The table lists the formation energy, elastic constant C44 and elastic constant C12 of 20 crystals of space group F-43m. All values were calculated with PET-MAD-S 1.6 in UPET.

| crystal | formation energy (eV/atom) | C44 (GPa) | C12 (GPa) |
|---|---|---|---|
| ScTiIr4 | -0.64 | 108.51 | 192.5 |
| CsRbInAuCl6 | -1.52 | 10.14 | 116.8 |
| AlAg2Pd | -0.25 | 45.70 | 114.4 |
| MgZrInIr | -0.48 | 76.75 | 110.0 |
| InCu2Ag | 0.08 | 39.80 | 107.7 |
| MgZrTlIr | -0.23 | 56.46 | 107.6 |
| Cu2AgSn | 0.17 | 26.01 | 107.1 |
| Cu4AgSn | 0.04 | 46.62 | 91.0 |
| Sc2AlAg | -0.09 | 12.10 | 85.8 |
| InCu4Sn | 0.05 | 43.63 | 84.5 |
| LuYZnOs | -0.39 | 44.11 | 79.5 |
| Li2AuGe | -0.49 | 70.55 | 59.7 |
| YMgScOs | -0.24 | 25.74 | 58.9 |
| NaIn5S8 | -0.87 | 26.64 | 56.8 |
| ReTeS | -0.46 | 48.14 | 56.5 |
| Li2AlAg | -0.23 | 47.57 | 39.7 |
| LiTlGeF6 | -2.67 | 20.15 | 35.6 |
| KAgSnF6 | -2.49 | 4.64 | 28.4 |
| Na2CdGe | -0.15 | 24.08 | 25.0 |
| KLaCd4 | -0.18 | 20.49 | 24.9 |

In this table, formation energy and elastic constant C12 show no clear relation.